The table lists 17 crystals of space group Cm. For each one it gives the Young's modulus, mean nearest-neighbour distance and bulk modulus. All values were calculated with PET-OMat-S in UPET 0.3.1.

| crystal | Young's modulus (GPa) | mean nearest-neighbour distance (Å) | bulk modulus (GPa) |
|---|---|---|---|
| TiTa3Nb2C3 | 253 | 2.177 | 212 |
| Al2Ga3InN6 | 252 | 1.939 | 166 |
| MnFeP2 | 251 | 2.250 | 160 |
| Ta2Nb2SbAs4P3 | 189 | 2.601 | 121 |
| CoNi6PdSi4Ge4 | 156 | 2.336 | 149 |
| Si21GeSn2 | 130 | 2.385 | 79 |
| Si9GeSn2 | 114 | 2.409 | 72 |
| Si4Ge5Sn | 108 | 2.436 | 64 |
| AlGaInP3 | 103 | 2.409 | 72 |
| MgZn2Cd2CoO6 | 84 | 2.033 | 110 |
| Al3NiAg3 | 80 | 2.577 | 101 |
| AlIn5As3P3 | 76 | 2.558 | 56 |
| Si2Ge5Sn5 | 75 | 2.549 | 48 |
| AlGa3In2SbAs5 | 73 | 2.547 | 52 |
| Mg3Sn2PbSe3S3 | 69 | 2.757 | 52 |
| Zn3Cd2Se2S3 | 63 | 2.424 | 57 |
| Cd6Te3SeS2 | 38 | 2.672 | 41 |

- As a rule, a higher bulk modulus comes with a higher Young's modulus. There may be exceptions.
- The trend is not strict. For MgZn2Cd2CoO6 the bulk modulus is 110 GPa, for Si9GeSn2 it is 72 GPa. So MgZn2Cd2CoO6 has the higher bulk modulus. But the Young's modulus of MgZn2Cd2CoO6 (84 GPa) is lower than that of Si9GeSn2 (114 GPa).
- TiTa3Nb2C3 has the highest bulk modulus in the table, with 212 GPa. Cd6Te3SeS2 has the lowest bulk modulus, with 41 GPa.